### A look at lattice parameter a and shear modulus in crystals of space group P4/nmm that contain silver

For 6 crystals of space group P4/nmm that contain silver, the lattice parameter a and shear modulus listed here come from calculations with PBEsol, carried out in VASP.

| crystal | a (Å) | shear modulus (GPa) |
|---|---|---|
| HfAg | 3.397 | 59 |
| MgAgP | 3.955 | 36 |
| ZrAg | 3.445 | 53 |
| CaAgTeF | 4.115 | 26 |
| SrAgTeF | 4.297 | 23 |
| BaAgTeF | 4.486 | 18 |

The ranking by shear modulus is a perfect mirror image of the ranking by lattice parameter a here.